Calculated values: effective electron mass, density and lattice parameter a of crystals of space group Fm-3m

Listed here are the effective electron mass, density and lattice parameter a of 9 crystals of space group Fm-3m. Each value was computed with WC in Quantum ESPRESSO.

```
crystal,electron mass (mₑ),density (g/cm³),a (Å)
KSbF6,1.19,2.41,9.1177
LiSbF6,1.06,3.25,7.9145
NaSbF6,0.96,2.84,8.4624
Na2TaNbO6,0.40,5.62,7.8902
Cs2TaNbO6,0.40,7.68,8.1917
Rb2TaNbO6,0.39,6.89,8.0499
K3P,0.16,2.05,7.8343
K3Sb,0.12,2.71,8.3640
K3Bi,0.05,3.51,8.5181
```

The density is highest for Cs2TaNbO6 (7.68 g/cm³) and lowest for K3P (2.05 g/cm³). Sorting these crystals by density gives no clear order in lattice parameter a. The 3 crystals that contain niobium have a mean density of 6.73 g/cm³. The rest average 2.79 g/cm³.